The following 14 crystals of space group P2/m are shown with density of states near the Fermi level and formation energy. The calculations used LDA and were run in VASP 6.6.1. The mean atomic mass is not a calculated result. It follows from the formula.

\begin{tabular}{lrrr}
\hline
crystal & mean atomic mass (u) & DOS within 0.2 eV of the Fermi level (states/eV per atom) & formation energy (eV/atom) \\
\hline
AgMo3 & 99 & 0.728 & 0.37 \\
Al5Ag & 40 & 0.361 & -0.02 \\
WMo3 & 118 & 0.584 & 0.00 \\
TaNb5 & 108 & 1.407 & -0.01 \\
MoTeSe2C2 & 68 & 0.323 & 0.87 \\
TaW5 & 183 & 0.378 & -0.06 \\
TaMo5 & 110 & 0.513 & -0.07 \\
GePb3 & 174 & 0.541 & 0.12 \\
Cu3Pt & 96 & 0.348 & -0.08 \\
NbCrC & 52 & 0.646 & -0.29 \\
ZrNbC & 65 & 0.647 & -0.57 \\
TiMo3 & 84 & 0.760 & -0.13 \\
CoPdTe4 & 113 & 0.417 & -0.33 \\
CrMoSe2C2 & 55 & 0.470 & 0.58 \\
\hline
\end{tabular}

At 0.87 eV/atom, the formation energy of MoTeSe2C2 is the highest here. The formation energy of ZrNbC, -0.57 eV/atom, is the lowest. No clear link between formation energy and density of states near the Fermi level appears in these data. Averaged over the 6 crystals that contain molybdenum, the formation energy is 0.27 eV/atom. For the others it is -0.15 eV/atom.